The table below lists electron affinity, mean nearest-neighbour distance, band gap and ionisation energy for 11 films with (111) faces. All values were calculated with r2SCAN in VASP.

| crystal | crystal structure | film | electron affinity (eV) | mean nearest-neighbour distance (Å) | band gap (eV) | ionisation energy (eV) |
|---|---|---|---|---|---|---|
| K2S(111) | antifluorite | 8.6 Å | 0.814 | 3.203 | 2.51 | 3.3 |
| Li2O(111) | antifluorite | 5.3 Å | 0.751 | 1.971 | 3.33 | 4.1 |
| Li2Se(111) | antifluorite | 17.4 Å | 1.105 | 2.570 | 3.64 | 4.8 |
| Ag2O(111) | Pn-3m | 10.9 Å | 4.521 | 2.059 | 0.57 | 5.1 |
| Cs2ZrI6(111) | Fm-3m | 6.7 Å | 3.662 | 3.119 | 2.34 | 6.0 |
| Cs2TeCl6(111) | Fm-3m | 6.0 Å | 3.143 | 2.790 | 3.05 | 6.2 |
| K2PtBr6(111) | Fm-3m | 18.3 Å | 5.054 | 2.723 | 1.46 | 6.5 |
| Rb2SnBr6(111) | Fm-3m | 12.3 Å | 4.717 | 2.856 | 1.93 | 6.6 |
| Cs2SnCl6(111) | Fm-3m | 6.0 Å | 3.587 | 2.711 | 3.53 | 7.1 |
| BaCl2(111) | fluorite | 8.4 Å | 1.295 | 3.149 | 6.12 | 7.4 |
| SrF2(111) | fluorite | 6.6 Å | 0.903 | 2.481 | 7.16 | 8.1 |

Sorting by band gap roughly reverses the order by electron affinity. A larger band gap mostly means a smaller electron affinity. Cs2SnCl6(111) and K2S(111) go against this. Cs2SnCl6(111) has the larger band gap (3.53 eV against 2.51 eV), yet its electron affinity is larger: 3.587 eV against 0.814 eV. The electron affinity ranges from 0.751 eV for Li2O(111) to 5.054 eV for K2PtBr6(111).